I ran PBE+D3(BJ) calculations in the unnamed code on 16 crystals of space group Cm to get their mean nearest-neighbour distance, formation energy and density. The table gives the results.

```
crystal        mean nearest-neighbour distance (Å)  formation energy (eV/atom)  density (g/cm³)
Bi2Sb4Te9                                    3.044                      −0.159            7.056
Al2SbBr                                      2.583                      −0.166            3.820
InBi4SbTe9                                   3.044                      −0.212            7.514
In2Bi2Te3Se3                                 2.776                      −0.237            6.993
Ga2SbBr                                      2.613                      −0.239            4.982
WSnTe2S2                                     2.612                      −0.240            7.326
In2SbBr                                      2.847                      −0.244            5.443
Ga3Tl3TeSe5                                  2.531                      −0.317            6.541
SnTeICl                                      2.855                      −0.473            4.850
ReMo3Te3Se2S3                                2.497                      −0.519            7.609
TaNbWSe6                                     2.561                      −0.750            8.357
Nb2W2Te3S5                                   2.504                      −0.751            7.426
WSeS                                         2.447                      −0.757            8.722
VW2Se2S4                                     2.399                      −0.833            7.278
ZrHfTe2Se2                                   2.735                      −1.087            7.081
Nb2Br7Cl                                     2.521                      −1.157            4.577
```

As a rule, a larger mean nearest-neighbour distance goes with a higher formation energy in this table. Compare SnTeICl with Al2SbBr: the first has the larger mean nearest-neighbour distance (2.855 Å against 2.583 Å) and still the lower formation energy (−0.473 eV/atom against −0.166 eV/atom). Nb2W2Te3S5 and Nb2Br7Cl have nearly the same mean nearest-neighbour distance (2.504 Å and 2.521 Å), but clearly different values of formation energy: −0.751 eV/atom and −1.157 eV/atom. Averaged over the 3 crystals that contain niobium, the formation energy is −0.886 eV/atom. For the rest it is −0.422 eV/atom. The formation energy ranges from −1.157 eV/atom for Nb2Br7Cl to −0.159 eV/atom for Bi2Sb4Te9.